### Young's modulus, Poisson's ratio and lattice parameter a for crystals of space group Pm-3m that contain iodine

Calculated values of Young's modulus, Poisson's ratio and lattice parameter a for 15 crystals of space group Pm-3m that contain iodine follow. Method: PET-OMAD-S. Program: UPET. Mean atomic mass is derived from composition and is not a calculated result.

| crystal | Young's modulus (GPa) | mean atomic mass (u) | Poisson's ratio | a (Å) |
|---|---|---|---|---|
| Li4I3Cl | 39 | 55.49 | 0.2422 | 5.7447 |
| Li4HI3 | 36 | 51.18 | 0.2394 | 5.7137 |
| RbK3I4 | 13 | 88.80 | 0.2965 | 7.0843 |
| Na4I3Br | 24 | 69.07 | 0.2634 | 6.3057 |
| K4ICl3 | 22 | 48.71 | 0.2786 | 6.4952 |
| Rb4I3F | 16 | 92.70 | 0.2756 | 7.0736 |
| Rb4ICl3 | 19 | 71.89 | 0.2766 | 6.7947 |
| RbLi3I4 | 23 | 76.74 | 0.2860 | 6.4778 |
| Rb4IF3 | 24 | 65.72 | 0.2437 | 6.3775 |
| Li4H3I | 41 | 19.71 | 0.2810 | 5.0075 |
| NaLi3I4 | 32 | 68.93 | 0.2399 | 6.0503 |
| Na4ICl3 | 32 | 40.65 | 0.2560 | 5.8707 |
| CsRb3I4 | 12 | 112.11 | 0.2921 | 7.3928 |
| Rb4IBr3 | 17 | 88.56 | 0.2903 | 6.9752 |
| K4H3I | 24 | 35.79 | 0.2437 | 6.3336 |

A higher Poisson's ratio tends to go with a lower Young's modulus. Li4H3I and Rb4IF3 run against the tendency. Li4H3I has the higher Poisson's ratio, 0.2810 against 0.2437, yet the higher Young's modulus, 41 GPa against 24 GPa. Down the group, the Poisson's ratio changes without a steady direction: Na4ICl3 0.2560, K4ICl3 0.2786, Rb4ICl3 0.2766. Of these crystals, RbK3I4 has the highest Poisson's ratio, at 0.2965, and Li4HI3 the lowest Poisson's ratio, at 0.2394.